For 9 point defects in crystals that contain aluminium, the gap between filled and empty levels and maximum atomic spin moment were calculated with LDA in Quantum ESPRESSO and are given below. All calculations start from structures previously relaxed with r2SCAN.

```
crystal    crystal structure                                      defect  gap between filled and empty levels (eV)  max. spin moment of an atom (μB)
AlN                 wurtzite                                     4.17% C                                       0.2                              0.33
Al4CdO7                 C2/c                                    12.5% Hg                                       0.2                              0.17
AlBN2                    R3m   N vacancy (next to 1 B), cell of 27 atoms                                       0.1                              0.13
Na7Al3O8                 P-1  Al vacancy (site 3 of 3), cell of 35 atoms                                       0.1                              0.68
ScAlO3                   R32                Al vacancy, cell of 39 atoms                                       0.0                              0.44
YAl3O6                    R3                                    8.33% Ge                                       0.0                              0.19
ScAlN2                P4/mmm                Al vacancy, cell of 31 atoms                                       0.0                              0.08
Al2GaB3N6               P31m                 B vacancy, cell of 35 atoms                                       0.0                              0.24
Al2O3                    R3m  Al vacancy (5-fold site), cell of 34 atoms                                       0.0                              0.41
```

In this set, knowing the maximum atomic spin moment gives no useful indication of the gap between filled and empty levels.